# Computed Poisson's ratio, Debye temperature and bulk modulus of selected crystals that contain tantalum

Listed are 13 crystals that contain tantalum with their Poisson's ratio, Debye temperature and bulk modulus, as calculated by PET-OMAD-S in UPET.

```
crystal           Poisson's ratio  elastic Debye temperature (K)  bulk modulus (GPa)
Cs3TaO8 (I-42m)              0.34                            182                  30
TaSi5Ge6 (C2)                0.34                            284                  76
TiTaNbAl9 (Cm)               0.19                            548                 113
MgTa2O6 (C2/m)               0.32                            362                 114
TaNb (P4/mmm)                0.43                            170                 161
Ta4AsP3 (C2)                 0.28                            395                 197
TaSi2C3 (I-4m2)              0.33                            521                 207
TaNbW2 (C2/m)                0.36                            272                 224
Ta4Nb2N3 (C2/m)              0.30                            418                 255
HfTaNb4N6 (Amm2)             0.26                            588                 286
TaPt2W5 (P-4m2)              0.35                            292                 286
Ta2NbC3 (P-3m1)              0.28                            517                 296
Ta3Nb2N5 (Amm2)              0.24                            597                 308
```

Of the crystals listed, TaNb has the highest Poisson's ratio, at 0.43, and TiTaNbAl9 the lowest, at 0.19. A higher Poisson's ratio mostly goes with a lower Debye temperature. An exception is seen for TaSi2C3 and Ta4AsP3: TaSi2C3 has the higher Poisson's ratio of the two (0.33 against 0.28), yet its Debye temperature is higher (521 K against 395 K). Among the 3 crystals that contain nitrogen, the Poisson's ratio averages 0.27, against 0.32 among the others.